## Computed maximum gap near the Fermi level and change in volume per atom of point defects in crystals that contain arsenic

All values in this table were calculated with PBE, using VASP. It covers the maximum gap near the Fermi level and change in volume per atom of 16 point defects in crystals that contain arsenic.

| crystal | crystal structure | defect | max. gap near the Fermi level (eV) | change in volume (%) |
|---|---|---|---|---|
| AlInAsP | Pmm2 | 25% S, −1.5% biaxial strain in the (001) plane | 0.359 | 1.09 |
| K2AgAs | Cmcm | Sr-doped, cell of 32 atoms | 0.959 | -0.43 |
| AlGa3As2P2 | Pm | 8.33% Si, +1.6% biaxial strain in the (001) plane | 0.849 | -0.57 |
| Al4SbAsP2 | P-42m | C-doped, cell of 32 atoms | 0.336 | -3.42 |
| Li2NbAsO6 | R3 | P-doped, cell of 40 atoms | 2.746 | -1.81 |
| Al2GaAs2P | Pm | Se-doped, cell of 24 atoms | 1.196 | 2.00 |
| Al4In3As2P5 | Cm | Ge-doped, cell of 28 atoms | 0.630 | 0.05 |
| Al4AsP3 | Amm2 | Hg-doped, cell of 32 atoms | 1.190 | 1.26 |
| B2SbAs | P-4m2 | 25% Ge | 0.708 | 0.07 |
| AlAs | zinc blende | Ga-doped, cell of 54 atoms | 1.496 | 0.04 |
| Al4InAs2P3 | R3m | C-doped, cell of 30 atoms | 1.228 | -3.50 |
| Al5SbAs4 | R3m | C-doped, cell of 30 atoms | 0.672 | -4.51 |
| Al2SbAs | R3m | Mg-doped, cell of 28 atoms | 0.632 | 0.56 |
| K5Sr2As3 | I4/mmm | Te-doped, cell of 30 atoms | 0.296 | 2.08 |
| Al2GaAs3 | I-4m2 | 16.7% S | 0.875 | -0.29 |
| GaAlAs2 | P3m1 | C-doped, cell of 36 atoms | 0.746 | -3.73 |

Sorting the entries by maximum gap near the Fermi level did not bring any order into the change in volume per atom. The maximum gap near the Fermi level ranged from 0.296 eV for Te-doped K5Sr2As3 to 2.746 eV for P-doped Li2NbAsO6.